### A survey of work function and density of states near the Fermi level in films that contain iron

All entries in the table below, the work function and density of states near the Fermi level of 7 films that contain iron, are results of calculations with LDA performed in VASP. Before these calculations, all structures were relaxed with PBEsol.

| crystal | crystal structure | film | work function (eV) | DOS within 0.2 eV of the Fermi level (states/eV per atom) |
|---|---|---|---|---|
| FeSn(10-11) | – | 8 Å, Sn at the surface | 4.723 | 1.11 |
| FeB4(010) | Pnnm | 10.5 Å | 6.013 | 0.31 |
| FeNi(110) | P4/mmm | 10.5 Å | 4.981 | 1.01 |
| Fe2CoNi(110) | P4/mmm | 6.1 Å | 5.173 | 1.05 |
| AlFe(110) | CsCl type | 6.0 Å | 5.016 | 1.30 |
| Ti2FeOs(110) | – | 8 Å, Os at the surface | 5.096 | 0.86 |
| MnFeNi2(100) | I-4m2 | 3.5 Å | 4.561 | 1.38 |

In this set, no crystal exceeds FeB4(010) in work function (6.013 eV), and none falls below MnFeNi2(100) (4.561 eV). Crystals with a larger work function mostly show a lower density of states near the Fermi level, even if a few do not follow this pattern. The tendency breaks down for Fe2CoNi(110) and FeNi(110): Fe2CoNi(110) has the larger work function of the two (5.173 eV against 4.981 eV), yet its density of states near the Fermi level (1.05 states/eV per atom) is higher than that of FeNi(110) (1.01 states/eV per atom).